This table contains mean nearest-neighbour distance, elastic constant C12 and Young's modulus of 11 crystals that contain arsenic. The values come from GFN1-xTB calculations run in tblite. Mean atomic masses are derived from the formulas, not from the calculations.

```
crystal,structure,mean nearest-neighbour distance (Å),C12 (GPa),Young's modulus (GPa),mean atomic mass (u)
BAs,P-6m2,1.930,154.2,94.3,43
Al4Ga2As5N,P3m1,2.312,56.5,68.5,53
Al4As3P,R3m,2.399,47.8,78.8,45
In5As3P2,R3m,2.597,47.5,48.2,86
Al4GaAs5,R3m,2.423,45.7,73.9,55
Al4GaAs4P,R3m,2.410,45.3,78.8,51
AlGa4InAs6,P3m1,2.469,44.4,67.2,73
AlGa5As4P2,R3,2.435,40.5,82.3,61
AlGa5As6,R3,2.465,37.7,74.6,69
AlGa3TlAs5,R3m,2.496,34.6,58.9,82
Ga5As4P,I-4m2,2.482,27.9,76.8,68
```

Where the elastic constant C12 is higher, the mean nearest-neighbour distance is usually smaller. The tendency does not hold for In5As3P2 compared with AlGa5As4P2. With elastic constant C12 values of 47.5 GPa and 40.5 GPa, their mean nearest-neighbour distances are 2.597 Å and 2.435 Å, so the mean nearest-neighbour distance of In5As3P2 is larger. Averaged over the 8 entries that contain gallium, the elastic constant C12 is 41.6 GPa, compared with 83.2 GPa for the rest.